Here you will find 7 films that contain zinc, each with its band gap and surface energy. None of these values are measured. They come from PW91 calculations run in SIESTA 5.4.2.

| crystal | crystal structure | film | band gap (eV) | surface energy (J/m²) |
|---|---|---|---|---|
| MgZnO2(11-20) | R-3m | 9.0 Å | 1.11 | 1.98 |
| MgZnTe2(100) | Pmn2_1 | 4.5 Å | 3.07 | 0.26 |
| ZnS2(001) | Pa-3 | 6.0 Å | 1.54 | 0.24 |
| ZnO(10-10) | wurtzite | 8.4 Å | 1.24 | 1.06 |
| ZnCdTe2(11-20) | R3m | 6.8 Å | 1.67 | 0.26 |
| Mg2ZnO3(001) | Immm | 4.5 Å | 0.37 | 2.39 |
| ZnCdO2(110) | P4/mmm | 9.1 Å | 0.00 | 0.58 |

As a rule, the band gap is smaller where the surface energy is higher. This is a tendency, not a strict law. MgZnO2(11-20) and ZnCdO2(110) go against this tendency. MgZnO2(11-20) has the higher surface energy of the two (1.98 J/m² against 0.58 J/m²), yet its band gap (1.11 eV) is larger than that of ZnCdO2(110) (0.00 eV). MgZnTe2(100) has the largest band gap in the table, at 3.07 eV. The smallest band gap belongs to ZnCdO2(110), at 0.00 eV.